# Calculated minimum direct gap and effective electron mass of crystals that contain nitrogen

We calculate the minimum direct gap and effective electron mass of 15 crystals that contain nitrogen with LAK, using VASP, and collect the results in the table below. Before these calculations, another method, PBEsol, relaxed the structures.

| crystal | structure | minimum direct gap (eV) | electron mass (mₑ) |
|---|---|---|---|
| GaAlN2 | R-3m | 3.90 | 0.34 |
| AlN | wurtzite | 5.29 | 0.32 |
| YAl2InN4 | R3m | 2.55 | 0.55 |
| Al4Ga2P5N | P3m1 | 0.49 | 0.21 |
| YGa5N6 | P2/m | 0.76 | 0.22 |
| Si3N4 | P6_3/m | 5.63 | 0.50 |
| InAlN2 | R3m | 1.58 | 0.19 |
| ScAl2InN4 | P-42m | 3.44 | 0.30 |
| YSc2InN4 | I4/mmm | 1.26 | 0.37 |
| Al7BN8 | P3m1 | 4.76 | 0.40 |
| MgGePN | P3m1 | 2.74 | 0.34 |
| InBN2 | P3m1 | 1.33 | 0.22 |
| MgSnN2 | P3m1 | 0.38 | 0.12 |
| Si3Pb3N8 | P-6 | 0.52 | 0.26 |
| YSc2AlN4 | I4/mmm | 0.97 | 0.31 |

As the minimum direct gap rises, the effective electron mass tends to rise too. AlN and YAl2InN4 go against the tendency. The minimum direct gap of AlN is larger (5.29 eV, compared with 2.55 eV), and still its effective electron mass is smaller: 0.32 mₑ compared with 0.55 mₑ. Si3N4 has the largest minimum direct gap in the table, 5.63 eV, and MgSnN2 has the smallest, 0.38 eV.